I calculated the band gap, effective hole mass and effective electron mass of 8 crystals of space group Pm with r2SCAN in GPAW. The results are in the table. The crystal structures had been relaxed with rev-vdW-DF2 before these calculations. The mean atomic mass in the table is not a calculated result. It follows from the formula.

| crystal | band gap (eV) | hole mass (mₑ) | mean atomic mass (u) | electron mass (mₑ) |
|---|---|---|---|---|
| Sn4SeS3 | 0.85 | 0.5 | 81 | 0.2 |
| Ge4SeS3 | 1.12 | 0.5 | 58 | 0.3 |
| Sn4Te2SeS | 0.50 | 0.2 | 105 | 0.2 |
| SnPbSeS | 1.07 | 0.3 | 109 | 0.2 |
| Ge8Te2Se5S | 0.55 | 0.4 | 79 | 0.2 |
| MoTeSe | 0.76 | 1.5 | 101 | 0.7 |
| WMo3Te6S2 | 0.77 | 1.6 | 108 | 0.6 |
| Sn2Pb2Se3S | 0.65 | 0.2 | 115 | 0.2 |

On the whole, the effective hole mass is larger where the effective electron mass is larger. Not every pair follows the tendency. MoTeSe has a larger effective electron mass than WMo3Te6S2 (0.7 mₑ against 0.6 mₑ), yet its effective hole mass of 1.5 mₑ is smaller than the 1.6 mₑ of WMo3Te6S2. Split the table by whether the crystals contain tin: the 4 that do average 0.3 mₑ in effective hole mass, the others 1.0 mₑ.